The maximum zone-centre phonon frequency without LO shift, mean nearest-neighbour distance and elastic constant C44 shown below were not measured but calculated, with MACE-MPA-0 in MACE, for 8 crystals of space group I4/mmm.

```
crystal    max. phonon at Γ, no LO shift (cm⁻¹)  mean nearest-neighbour distance (Å)  C44 (GPa)
BaRu2Bi2                                  150.8                                2.854       33.7
Ta2Ag3                                    151.2                                2.813       58.9
SrGa2Pd2                                  171.7                                2.719       26.4
Ba3Zr2Te7                                 176.6                                3.030       12.6
KFe2Sb2                                   190.7                                2.774       25.5
CoCu2                                     206.6                                2.504       94.0
Fe2NiPt                                   223.6                                2.626      106.1
Mn3Cd2O5                                  432.5                                2.271       59.1
```

- Of all the crystals listed, Mn3Cd2O5 has the highest maximum zone-centre phonon frequency without LO shift (432.5 cm⁻¹) and BaRu2Bi2 the lowest (150.8 cm⁻¹).
- There is a clear inverse trend between the maximum zone-centre phonon frequency without LO shift and the mean nearest-neighbour distance. On the whole, the crystals with a higher maximum zone-centre phonon frequency without LO shift show a smaller mean nearest-neighbour distance.
- The comparison of Ba3Zr2Te7 with Ta2Ag3 goes against the trend. Although Ba3Zr2Te7 has the higher maximum zone-centre phonon frequency without LO shift of the two, 176.6 cm⁻¹ rather than 151.2 cm⁻¹, its mean nearest-neighbour distance is larger: 3.030 Å against 2.813 Å.